# Table of density of states near the Fermi level and Fermi velocity for crystals of space group R-3m

Listed here are 20 crystals of space group R-3m with their density of states near the Fermi level and Fermi velocity. These are calculated values, obtained with PBEsol in FLEUR, not measurements. Before these calculations, the structures had been relaxed with another method, PBE. Unlike the other columns, the mean atomic mass was not calculated but simply taken from the formula.

```
crystal  DOS within 0.2 eV of the Fermi level (states/eV per atom)  mean atomic mass (u)  mean Fermi velocity (×10⁵ m/s)
Cd2AsCl                                                       0.21                 83.80                            5.67
ZrWC2                                                         0.29                 74.77                            5.85
Cd2TeSe                                                       0.32                107.85                            4.57
Zn2TeSe                                                       0.33                 84.33                            5.91
MgAl                                                          0.42                 25.64                           12.04
Al3Co                                                         0.51                 34.97                            5.14
In2TeS                                                        0.51                 97.32                            6.98
In2SbAs                                                       0.54                106.58                            7.95
Hg2TeSe                                                       0.60                151.94                            6.26
Mn2NCl                                                        0.62                 39.83                            2.53
TiTaSi2                                                       0.63                 71.25                            3.94
MnZn3                                                         0.66                 62.77                            4.10
CoNiO2                                                        0.68                 37.41                            1.31
ZnNi                                                          0.77                 62.04                            4.13
VFeN2                                                         0.84                 33.70                            2.58
TaVGe2                                                        1.05                 94.29                            2.37
TiNi                                                          1.21                 53.28                            2.52
MgPtO2                                                        1.23                 62.85                            1.71
MgCuO2                                                        1.39                 29.96                            1.29
LaSm                                                          5.02                144.63                            0.96
```

The Fermi velocity ranges from 0.96 ×10⁵ m/s for LaSm to 12.04 ×10⁵ m/s for MgAl. As a rule, crystals with a higher Fermi velocity have a lower density of states near the Fermi level, though the tendency is not strict. In2SbAs and Cd2AsCl show an exception. The Fermi velocity is higher for In2SbAs (7.95 ×10⁵ m/s, against 5.67 ×10⁵ m/s for Cd2AsCl), yet the density of states near the Fermi level of In2SbAs is higher: 0.54 states/eV per atom against 0.21 states/eV per atom. Consider Zn2TeSe 5.91 ×10⁵ m/s, Cd2TeSe 4.57 ×10⁵ m/s, Hg2TeSe 6.26 ×10⁵ m/s. One element moves down its group while the rest stay the same, yet the Fermi velocity goes up at some steps and down at others. Averaged over the 3 crystals that contain oxygen, the Fermi velocity is 1.44 ×10⁵ m/s, compared with 4.91 ×10⁵ m/s for the rest.